# Calculated mean nearest-neighbour distance and surface energy for films with (010) faces

Below you'll find mean nearest-neighbour distance and surface energy for 10 films with (010) faces. These are calculated values (PET-MAD-S 1.6, run in UPET 0.3.1).

| crystal | crystal structure | film | mean nearest-neighbour distance (Å) | surface energy (J/m²) |
|---|---|---|---|---|
| Ta2WMo3(010) | Amm2 | 9.2 Å | 2.6833 | 2.89 |
| TaNbSi2(010) | Amm2 | 4.9 Å | 2.5801 | 2.29 |
| TiSi2(010) | Fddd | 10.3 Å | 2.4972 | 2.03 |
| TiAl2(010) | Cmmm | 18.2 Å | 2.7222 | 1.70 |
| GaInN2(010) | Cm | 8.4 Å | 1.9600 | 1.55 |
| NiPtGe2(010) | P2_1/m | 5.4 Å | 2.3593 | 1.41 |
| CaZnF4(010) | Cmmm | 14.1 Å | 2.0640 | 0.56 |
| BiSb(010) | P2_1/m | 11.2 Å | 2.8825 | 0.55 |
| CoTe2(010) | Pnnm | 15.5 Å | 2.5261 | 0.37 |
| SrPb(010) | Cmcm | 6.2 Å | 3.3414 | 0.34 |

There's no clear trend linking the surface energy to the mean nearest-neighbour distance among these crystals. Ta2WMo3(010) and TiAl2(010) have nearly the same mean nearest-neighbour distance (2.6833 Å and 2.7222 Å), but clearly different values of surface energy: 2.89 J/m² and 1.70 J/m².